The table lists the density of states near the Fermi level and work function of 12 films that contain silicon, calculated with BLYP in SIESTA 5.4.2. Prior to these calculations, each structure was relaxed using PBEsol.

```
crystal          crystal structure                     film  DOS within 0.2 eV of the Fermi level (states/eV per atom)  work function (eV)
ZrTiSi2(010)                Pmc2_1                    5.1 Å                                                       1.17                3.28
TiSi(100)                     Cmmm                    7.3 Å                                                       0.72                3.20
MnCoSi(100)                   Pnma                   11.2 Å                                                       0.69                3.37
ZrSi(001)                     Pnma                   10.6 Å                                                       0.68                3.17
CoSi2(110)                       –   8 Å, Si at the surface                                                       0.66                4.47
IrSi2(111)                       –  10 Å, Si at the surface                                                       0.61                4.59
VSi2(0001)                  P6_422                   12.6 Å                                                       0.60                3.57
MnSi(001)                    P2_13                    8.9 Å                                                       0.53                3.72
Ni2SiGe(010)                Pmc2_1                   16.9 Å                                                       0.42                3.83
Ni2RuSi6(10-10)              P-3m1                    6.7 Å                                                       0.41                4.30
PtSi(001)                     Pnma                    8.9 Å                                                       0.40                4.35
CoNiSi4(101)                P4/mmm                    9.2 Å                                                       0.22                4.54
```

Across the table, work function and density of states near the Fermi level mostly move in opposite directions, a larger work function usually meaning a lower density of states near the Fermi level. IrSi2(111) runs against this trend: its work function is larger than that of Ni2RuSi6(10-10) (4.59 eV against 4.30 eV), yet its density of states near the Fermi level, at 0.61 states/eV per atom, is higher than the 0.41 states/eV per atom of Ni2RuSi6(10-10).